## Effective hole mass, band gap and effective electron mass for a set of crystals that contain nitrogen

The table lists the effective hole mass, band gap and effective electron mass of 6 crystals that contain nitrogen, calculated with BLYP in VASP 6.6.1. Before these calculations, the structures were relaxed with a different method, PBE. The column for mean atomic mass is derived from the formula rather than from the calculations.

```
crystal           hole mass (mₑ)  band gap (eV)  mean atomic mass (u)  electron mass (mₑ)
Si3N4 (P31c)               1.450            4.9                    20               0.733
Si3N4 (P6_3/m)             1.087            4.4                    20               0.514
Al6AsPN4 (Cm)              1.043            2.4                    27               0.383
Hf3Si3N8 (P-6)             3.174            2.3                    52               0.451
Al3AsN2 (Cmc2_1)           0.967            2.0                    31               0.354
Ti3Si3N8 (P-6)             1.809            1.9                    24               1.263
```

There is a tendency for a larger effective electron mass to go with a larger effective hole mass. The trend does not hold everywhere. Compared with Hf3Si3N8, Si3N4 (P31c) has a larger effective electron mass (0.733 mₑ against 0.451 mₑ), but its effective hole mass is smaller (1.450 mₑ against 3.174 mₑ). Of the crystals in the table, Hf3Si3N8 has the largest effective hole mass at 3.174 mₑ, and Al3AsN2 has the smallest, at 0.967 mₑ.